# Calculated longitudinal speed of sound, bulk modulus, Poisson's ratio and Young's modulus of crystals of space group F-43m

For each of 12 crystals of space group F-43m, we calculated the longitudinal speed of sound, bulk modulus, Poisson's ratio and Young's modulus with PBEsol, using the unnamed code, and the results are collected in the table below.

| crystal | longitudinal speed of sound (km/s) | bulk modulus (GPa) | Poisson's ratio | Young's modulus (GPa) |
|---|---|---|---|---|
| CdAu5 | 3.2 | 137 | 0.417 | 68.3 |
| NaLuRhSb | 4.1 | 97 | 0.292 | 120.9 |
| Fe2CoPb | 4.4 | 162 | 0.365 | 130.8 |
| LiLuRhSb | 4.4 | 113 | 0.279 | 149.6 |
| AlAgPtRu | 4.8 | 206 | 0.376 | 153.6 |
| TiTaAlW | 4.8 | 189 | 0.360 | 158.6 |
| Fe2CoSn | 5.4 | 186 | 0.335 | 184.0 |
| TiNiWMo | 5.4 | 232 | 0.353 | 204.8 |
| Fe2CoGe | 6.1 | 226 | 0.330 | 230.6 |
| BaSrZrPdO6 | 6.7 | 170 | 0.265 | 239.3 |
| LiCoIrSi | 5.9 | 219 | 0.270 | 302.4 |
| TaWMo2 | 5.5 | 274 | 0.308 | 314.7 |

The bulk modulus follows the Young's modulus fairly well here. In most pairs of crystals, the one with the higher Young's modulus also has the higher bulk modulus. One exception is worth pointing out: BaSrZrPdO6 has a higher Young's modulus than AlAgPtRu (239.3 GPa against 153.6 GPa), but its bulk modulus is lower, 170 GPa compared with 206 GPa. The bulk modulus ranges from 97 GPa for NaLuRhSb up to 274 GPa for TaWMo2. The mean bulk modulus is 232 GPa for the 3 crystals that contain tungsten and 168 GPa for all other crystals in the table.